## Calculated shear modulus, elastic constant C13, elastic constant C11 and lattice parameter a for crystals of space group P-4m2

I used CP2K with PBE+D4 to calculate the shear modulus, elastic constant C13, elastic constant C11 and lattice parameter a of the 6 crystals of space group P-4m2 in this table.

| crystal | shear modulus (GPa) | C13 (GPa) | C11 (GPa) | a (Å) |
|---|---|---|---|---|
| ZnHgS2 | 21 | 58.51 | 100 | 3.9669 |
| Zn2SeS | 30 | 57.77 | 119 | 3.9127 |
| Al2SbP | 38 | 49.89 | 127 | 4.0999 |
| Al2SbAs | 35 | 46.18 | 116 | 4.1862 |
| In4SbAsP2 | 25 | 43.79 | 92 | 4.3345 |
| Al4BiSb3 | 29 | 37.96 | 96 | 4.4061 |

Of all entries, Al2SbP comes out with the highest elastic constant C11 (127 GPa). The lowest elastic constant C11 is that of In4SbAsP2, at 92 GPa. On the whole, the shear modulus is higher where the elastic constant C11 is higher. One pair that does not fit is ZnHgS2 (elastic constant C11 100 GPa, shear modulus 21 GPa) and In4SbAsP2 (elastic constant C11 92 GPa, shear modulus 25 GPa). The elastic constant C11 of ZnHgS2 is higher, and still its shear modulus is lower.